### Calculated transverse speed of sound, elastic constant C33 and volume per atom of crystals of three elements

This table holds calculated transverse speed of sound, elastic constant C33 and volume per atom for 7 crystals of three elements. The method was PBE, and the program was VASP.

| crystal | structure | transverse speed of sound (km/s) | C33 (GPa) | volume per atom (Å³) |
|---|---|---|---|---|
| LiInO2 | R-3m | 2.7 | 138 | 11.31 |
| YInN2 | P3m1 | 2.6 | 119 | 17.15 |
| Ba2PbO4 | I4/mmm | 2.5 | 169 | 18.50 |
| ScAlP2 | P3m1 | 2.7 | 105 | 23.53 |
| Ga3BiP2 | I-4m2 | 2.4 | 91 | 24.56 |
| LiInSe2 | I-42d | 1.8 | 46 | 27.06 |
| KMgSb | P4/nmm | 2.1 | 34 | 32.59 |

Of all entries, KMgSb shows the largest volume per atom, 32.59 Å³. At the other end is LiInO2, with 11.31 Å³. In most cases, where the elastic constant C33 is higher, the volume per atom is smaller. The trend fails for Ba2PbO4 against LiInO2. Elastic constant C33: 169 GPa and 138 GPa. Volume per atom: 18.50 Å³ and 11.31 Å³. The volume per atom of Ba2PbO4 is larger despite the higher elastic constant C33. Mean volume per atom: 18.51 Å³ for the 3 crystals that contain indium, 24.80 Å³ for the others.